The table lists the formation energy and band gap of 10 crystals of space group I-4m2, calculated with r2SCAN in VASP. The mean atomic mass column follows directly from each formula.

| crystal | formation energy (eV/atom) | mean atomic mass (u) | band gap (eV) |
|---|---|---|---|
| GeBi2Te2Se2 | -0.12 | 129.1 | 0.0 |
| Cd5TeSe4 | -0.71 | 100.6 | 0.9 |
| ZrHfW2N4 | -0.90 | 86.7 | 0.0 |
| SiSn | 0.47 | 73.4 | 0.0 |
| In3P2N | -0.16 | 70.1 | 0.0 |
| SnSbO4 | -1.54 | 50.7 | 0.0 |
| Si5Ge | 0.01 | 35.5 | 0.7 |
| ZrTiO4 | -3.52 | 33.8 | 2.6 |
| Li2MgZrO4 | -3.01 | 24.2 | 3.7 |
| TiSi4C5 | -0.28 | 22.0 | 1.3 |

For the 3 crystals that contain zirconium, the mean band gap is 2.1 eV, against 0.4 eV for the others. The tendency is clear but not strict: a larger band gap usually means a lower mean atomic mass. The tendency fails for Cd5TeSe4 and SnSbO4. Although Cd5TeSe4 has the larger band gap (0.9 eV against 0.0 eV), its mean atomic mass is higher (100.6 u against 50.7 u).